Calculated density and lattice parameter a for crystals of the NiAs type that contain sulfur

10 crystals of the NiAs type that contain sulfur with their density and lattice parameter a, calculated with LDA in SIESTA. Mean atomic mass: from the formula, not from the calculations.

```json
[
  {"crystal": "BS", "density (g/cm³)": 3.421, "a (Å)": 2.992, "mean atomic mass (u)": 21},
  {"crystal": "VS", "density (g/cm³)": 5.473, "a (Å)": 3.106, "mean atomic mass (u)": 42},
  {"crystal": "CuS", "density (g/cm³)": 5.710, "a (Å)": 3.532, "mean atomic mass (u)": 48},
  {"crystal": "PdS", "density (g/cm³)": 7.474, "a (Å)": 3.548, "mean atomic mass (u)": 69},
  {"crystal": "ZnS", "density (g/cm³)": 5.127, "a (Å)": 3.552, "mean atomic mass (u)": 49},
  {"crystal": "SbS", "density (g/cm³)": 5.860, "a (Å)": 3.558, "mean atomic mass (u)": 77},
  {"crystal": "MgS", "density (g/cm³)": 2.713, "a (Å)": 3.611, "mean atomic mass (u)": 28},
  {"crystal": "CdS", "density (g/cm³)": 6.115, "a (Å)": 3.781, "mean atomic mass (u)": 72},
  {"crystal": "HgS", "density (g/cm³)": 9.508, "a (Å)": 3.801, "mean atomic mass (u)": 116},
  {"crystal": "PbS", "density (g/cm³)": 7.760, "a (Å)": 4.038, "mean atomic mass (u)": 120}
]
```

PbS tops the table in lattice parameter a with 4.038 Å, and BS comes last with 2.992 Å. Lattice parameter a and mean atomic mass tend to rise together in this table. An exception is MgS: its lattice parameter a is larger than that of PdS (3.611 Å against 3.548 Å), yet its mean atomic mass is lower (28 u against 69 u). CdS and HgS have nearly the same lattice parameter a (3.781 Å, 3.801 Å) but clearly different mean atomic mass (72 u, 116 u). In ZnS 3.552 Å, CdS 3.781 Å, HgS 3.801 Å, one element moves down its group and lattice parameter a rises at each step. Densities here are likely slightly too high, since LDA usually underestimates volumes slightly.